# Calculated distance to the site's neighbours, change in volume per atom and substitution energy for phosphorus-doped crystals that contain sulfur

This table covers 13 phosphorus-doped crystals that contain sulfur. For each, the distance to the site's neighbours, change in volume per atom and substitution energy were computed with PBEsol. VASP was used.

| crystal | crystal structure | defect | mean distance to neighbours (Å) | change in volume (%) | substitution energy (eV) |
|---|---|---|---|---|---|
| BaNa2S2 | P-3m1 | P-doped, cell of 30 atoms | 3.029 | 0.900 | 3.45 |
| LaS2 | P2_1/c | P-doped, cell of 24 atoms | 2.934 | 0.200 | 2.89 |
| Hf2SN2 | P6_3/mmc | P-doped, cell of 30 atoms | 2.930 | 0.198 | 2.57 |
| Pb2SeS | R-3m | P-doped, cell of 28 atoms | 2.893 | -1.808 | 1.39 |
| Ba2Ag2CS | P-6m2 | P-doped, cell of 24 atoms | 2.682 | 2.713 | -4.13 |
| Sb2TeSeS | P-1 | P-doped, cell of 30 atoms | 2.627 | -1.955 | 1.00 |
| Cd3TeSeS | P3m1 | P-doped, cell of 24 atoms | 2.488 | -3.071 | 1.15 |
| Hg4Te3S | P-43m | P-doped, cell of 32 atoms | 2.469 | -2.433 | 0.83 |
| Cd2HgTeS2 | P3m1 | P-doped, cell of 24 atoms | 2.464 | -0.803 | 1.28 |
| Zn2Cd3Se2S3 | Cm | P-doped, cell of 30 atoms | 2.358 | 0.019 | 2.18 |
| NiS2 | Pa-3 | P-doped, cell of 24 atoms | 2.248 | -0.342 | -0.21 |
| Zn3BeS4 | P3m1 | P-doped, cell of 32 atoms | 2.227 | 0.042 | 2.71 |
| Cs2S3 | Cmc2_1 | P-doped, cell of 30 atoms | 2.084 | 0.557 | 0.20 |

No clear tendency links the change in volume per atom to the distance to the site's neighbours in these data. Only neutral defects are treated here. Their energies assume that atoms are exchanged with the pure elements.